Crystals of space group Pmmm that contain palladium: degree of spin polarisation near the Fermi level, lattice parameter a and maximum atomic spin moment

We consider 6 crystals of space group Pmmm that contain palladium. Their degree of spin polarisation near the Fermi level, lattice parameter a and maximum atomic spin moment, given in the table, are results of PBE calculations carried out in Quantum ESPRESSO.

| crystal | degree of spin polarisation (%) | a (Å) | max. spin moment of an atom (μB) |
|---|---|---|---|
| FeCoNiPd | 61.51 | 3.63 | 2.948 |
| MnFeNiPd | 58.02 | 3.63 | 3.492 |
| NiPdPt2 | 41.06 | 2.75 | 0.873 |
| CoNiPdRu | 21.90 | 3.54 | 1.959 |
| MnFePd5Pt | 13.10 | 3.92 | 3.897 |
| FeNiPdIr | 5.55 | 3.59 | 3.120 |

Among these crystals, MnFePd5Pt has the largest lattice parameter a and NiPdPt2 the smallest. A general tendency may be observed here: the larger the maximum atomic spin moment, the larger, as a rule, the lattice parameter a. One exception is FeNiPdIr. Its maximum atomic spin moment of 3.120 μB exceeds the 2.948 μB of FeCoNiPd, while its lattice parameter a, at 3.59 Å, is smaller than that of FeCoNiPd, at 3.63 Å. Calculations such as these cannot tell us whether every crystal listed can actually be made, and some are known only on paper.